The values of band gap and density shown here for 13 crystals that contain bromine come from LDA calculations carried out in SIESTA. Unlike the other columns, the mean atomic mass comes straight from the formula rather than from the calculations.

```
crystal       structure  mean atomic mass (u)  band gap (eV)  density (g/cm³)
Li2BrCl          Pmc2_1                    32            5.2              2.5
K2BrCl             R-3m                    48            4.6              2.6
Li4BrCl3          Pm-3m                    27            6.3              2.7
Li3BrCl2           Immm                    29            5.6              2.8
LiBr        zinc blende                    43            5.0              3.1
MgBr2              R-3m                    61            4.3              4.1
Sr2H2BrCl          P4mm                    49            3.7              4.2
ScNbBr2N2          Pmm2                    54            0.7              4.8
Y2C2IBr              Cm                    68            0.0              5.3
Cu5AuBr6           P3m1                    83            0.4              6.2
SbBrO            P4/nmm                    73            1.3              6.4
SnPbPBr            P2/m                   109            0.0              6.8
TaNb3Br4N4         P3m1                    70            0.0              7.0
```

The 4 crystals that contain lithium have a mean band gap of 5.5 eV, compared with 1.7 eV for the rest. Broadly speaking, crystals whose band gap is larger mostly have a lower mean atomic mass. Comparing Cu5AuBr6 and Y2C2IBr shows an exception. The band gap is larger for Cu5AuBr6 (0.4 eV) than for Y2C2IBr (0.0 eV). The mean atomic mass, however, is higher for Cu5AuBr6 (83 u) than for Y2C2IBr (68 u).

Calculations with LDA generally underestimate band gaps compared with measurement.